## Maximum atomic spin moments in crystals that contain cobalt, calculated values

AM05 calculations in VASP 6.6.1 supply the maximum atomic spin moments for the 15 crystals that contain cobalt of this table. Before these calculations, the structures had been relaxed with PBE. The mean atomic mass is not a calculated result but follows from the formula.

| crystal | structure | max. spin moment of an atom (μB) | mean atomic mass (u) |
|---|---|---|---|
| CoNiPt2 | Pmmm | 1.957 | 126.95 |
| CaCoAgAs2 | I-4m2 | 1.111 | 71.34 |
| Al3CoCuRu | Amm2 | 0.303 | 50.75 |
| BaCo2As2 | I4/mmm | 0.484 | 81.01 |
| Al2CoNi | P4/mmm | 0.445 | 42.90 |
| MnFe2Co9 | P4/mmm | 2.588 | 58.09 |
| Co2Ni3Cu2 | R3m | 1.718 | 60.15 |
| V2CoNi3Sn2 | Pn-3m | 0.558 | 71.79 |
| TiCo6Si3Ge3 | P3m1 | 0.000 | 54.12 |
| CoGe2 | CdI2 type | 0.000 | 68.06 |
| MnFe2Co2Ni | P4/mmm | 3.138 | 57.20 |
| CoSi | Pnma | 0.001 | 43.51 |
| CaCoSO | Cmcm | 2.024 | 36.77 |
| FeCo3Ni3Pd | P4mm | 2.739 | 64.39 |
| Co5Cu3 | P-6m2 | 1.652 | 60.66 |

The 3 crystals that contain iron have a mean maximum atomic spin moment of 2.822 μB. The others average 0.854 μB. Across these crystals, the mean atomic mass gives no clear guide to the maximum atomic spin moment.